# Calculated electron affinity, ionisation energy and band gap of films with (010) faces that contain nitrogen

The table lists the electron affinity, ionisation energy and band gap of 7 films with (010) faces that contain nitrogen. All values were calculated with PBE in CP2K. Structure relaxation was done separately, with r2SCAN.

| crystal | crystal structure | film | electron affinity (eV) | ionisation energy (eV) | band gap (eV) |
|---|---|---|---|---|---|
| ScInN2(010) | Pmmn | 4.6 Å | 2.8 | 4.05 | 1.249 |
| YGaIn2N4(010) | Cm | 5.4 Å | 3.9 | 4.41 | 0.553 |
| ScAlIn2N4(010) | Cm | 6.8 Å | 3.5 | 4.93 | 1.395 |
| YScInN3(010) | Imm2 | 9.5 Å | 2.6 | 3.82 | 1.250 |
| BaCSNCl(010) | P2_1/m | 7.0 Å | 1.6 | 5.42 | 3.793 |
| KCSN(010) | Pbcm | 16.4 Å | 1.8 | 5.93 | 4.170 |
| LuScAlN3(010) | Imm2 | 9.0 Å | 2.9 | 3.50 | 0.617 |

A larger band gap usually means a smaller electron affinity in this table. The link is a tendency, not an exact one. ScAlIn2N4(010) and ScInN2(010) do not fit the tendency. ScAlIn2N4(010) has a larger band gap (1.395 eV, against 1.249 eV for ScInN2(010)). Its electron affinity is larger all the same (3.5 eV, against 2.8 eV).

The 4 crystals that contain indium have a mean band gap of 1.112 eV. The others have a mean of 2.860 eV. KCSN(010) has the largest band gap here, 4.170 eV. YGaIn2N4(010) has the smallest, 0.553 eV.